Calculated density of states near the Fermi level, lattice parameter c, minimum optical phonon frequency and maximum zone-centre phonon frequency without LO shift for crystals of space group I4mm that contain germanium

We calculate the density of states near the Fermi level, lattice parameter c, minimum optical phonon frequency and maximum zone-centre phonon frequency without LO shift of 11 crystals of space group I4mm that contain germanium with HSE06, running the unnamed code, and collect the results in this table.

```
crystal    DOS within 0.2 eV of the Fermi level (states/eV per atom)   c (Å)  min. optical phonon at Γ (cm⁻¹)  max. phonon at Γ, no LO shift (cm⁻¹)
SrAgGe3                                                         0.22  10.608                               70                                   218
SrAuGe3                                                         0.19  10.337                               73                                   222
SrCuGe3                                                         0.19  10.119                               94                                   228
SrNiGe3                                                         0.27  10.059                              109                                   234
SrRhGe3                                                         0.28  10.117                              104                                   240
BaAl2AuGe                                                       0.27  11.275                               84                                   284
BaAuSi2Ge                                                       0.18  10.247                               92                                   309
ZrTi3Ge2                                                        0.75  14.617                              118                                   342
HfTi3Ge2                                                        0.72  14.551                              106                                   350
Ti3NbGe2                                                        0.58  14.421                              120                                   385
Ti3TaGe2                                                        0.55  14.397                              109                                   392
```

The density of states near the Fermi level ranges from 0.18 states/eV per atom for BaAuSi2Ge to 0.75 states/eV per atom for ZrTi3Ge2. A higher minimum optical phonon frequency generally goes with a higher density of states near the Fermi level in this table.

Compare BaAuSi2Ge with SrAgGe3: BaAuSi2Ge has a higher minimum optical phonon frequency (92 cm⁻¹ against 70 cm⁻¹), and still its density of states near the Fermi level is lower (0.18 states/eV per atom against 0.22 states/eV per atom). SrCuGe3 also breaks the tendency: its minimum optical phonon frequency of 94 cm⁻¹ is higher than the 84 cm⁻¹ of BaAl2AuGe, yet its density of states near the Fermi level of 0.19 states/eV per atom is lower than the 0.27 states/eV per atom of BaAl2AuGe. The density of states near the Fermi level follows no steady trend as one element moves down its group: SrCuGe3 0.19 states/eV per atom, SrAgGe3 0.22 states/eV per atom, SrAuGe3 0.19 states/eV per atom. The mean density of states near the Fermi level is 0.65 states/eV per atom among the 4 crystals that contain titanium and 0.23 states/eV per atom among the others.